**Computed density, minimum direct gap and volume per atom for a set of crystals that contain indium**

The table below lists the density, minimum direct gap and volume per atom of 8 crystals that contain indium, all calculated with r2SCAN+rVV10 in VASP.

\begin{tabular}{lrrr}
\hline
crystal & density (g/cm³) & minimum direct gap (eV) & volume per atom (Å³) \\
\hline
AlInO3 (Imma) & 6.4 & 2.59 & 9.874 \\
Sc2AlInN4 (Cmmm) & 5.5 & 1.31 & 10.938 \\
YSc4InN6 (Cm) & 5.3 & 0.95 & 12.164 \\
LiInSe2 (R-3m) & 5.4 & 1.49 & 21.355 \\
GaInS2 (P-6m2) & 4.3 & 1.50 & 23.829 \\
InP (wurtzite) & 4.8 & 1.13 & 25.480 \\
AlIn2SbAs2 (Imm2) & 5.2 & 0.43 & 28.378 \\
In4TeSe2S (P3m1) & 5.3 & 0.74 & 30.325 \\
\hline
\end{tabular}

As a rule, crystals with a larger volume per atom tend to have a smaller minimum direct gap, though the tendency is not strict. Compare GaInS2 with Sc2AlInN4. Although GaInS2 has the larger volume per atom (23.829 Å³ versus 10.938 Å³), its minimum direct gap of 1.50 eV is larger than that of Sc2AlInN4, which is 1.31 eV. Of the crystals in the table, AlInO3 has the largest minimum direct gap, at 2.59 eV, and AlIn2SbAs2 the smallest, at 0.43 eV.